Here you will find 17 crystals of space group P4/mmm with their density, formation energy and minimum optical phonon frequency, each value calculated using MACE-MPA-0 as implemented in MACE.

| crystal | density (g/cm³) | formation energy (eV/atom) | min. optical phonon at Γ (cm⁻¹) |
|---|---|---|---|
| ZnGa2GeO6 | 5.57 | -0.914 | -244.3 |
| Li2NbSbO6 | 4.32 | -2.044 | -220.9 |
| ZrHfCd2O6 | 7.00 | -2.325 | -192.5 |
| K3Ta2NbO9 | 6.02 | -2.741 | -173.6 |
| KCu4O3 | 5.08 | -0.499 | -167.9 |
| Sr2RuBiO6 | 6.51 | -1.833 | -133.9 |
| LiPt4Bi2P | 10.30 | -0.241 | -55.0 |
| Sr3Nb2SnO9 | 5.73 | -2.715 | 10.3 |
| Tl2PdCl4 | 4.64 | -0.945 | 18.2 |
| Y3Zn2Au | 7.11 | -0.540 | 55.6 |
| Ba3Hf2PbO9 | 8.06 | -2.958 | 57.6 |
| ZnAlNi6C2 | 7.32 | -0.153 | 59.9 |
| TaNbIr2 | 16.88 | -0.559 | 74.8 |
| Co4Ni5Mo3 | 9.61 | 0.026 | 85.4 |
| CoWSi2 | 10.25 | -0.153 | 88.9 |
| MnFeNiPt | 11.42 | -0.159 | 103.1 |
| MnFeMo2 | 9.39 | 0.131 | 108.8 |

- The density spans a range from 4.32 g/cm³ for Li2NbSbO6 up to 16.88 g/cm³ for TaNbIr2, which mark the lowest and highest values in the set.
- As a rough rule in this set, the higher the minimum optical phonon frequency, the higher the density, with some pairs breaking the pattern.
- A case that breaks the pattern is Tl2PdCl4. Its minimum optical phonon frequency of 18.2 cm⁻¹ is higher than the -192.5 cm⁻¹ of ZrHfCd2O6, and yet its density, at 4.64 g/cm³, is lower than the 7.00 g/cm³ of ZrHfCd2O6.
- Likewise, ZnAlNi6C2 has a higher minimum optical phonon frequency than LiPt4Bi2P (59.9 cm⁻¹ and -55.0 cm⁻¹), while its density of 7.32 g/cm³ is lower than the 10.30 g/cm³ found for LiPt4Bi2P.
- A mean density of 6.04 g/cm³ is found for the 8 crystals that contain oxygen, against 9.66 g/cm³ for the remaining ones.

In the phonon table, a negative frequency stands for an imaginary one. An imaginary frequency means the structure is not stable in this form. Whether a crystal in this list can be made is a separate question that such calculations do not answer, and some exist only on paper.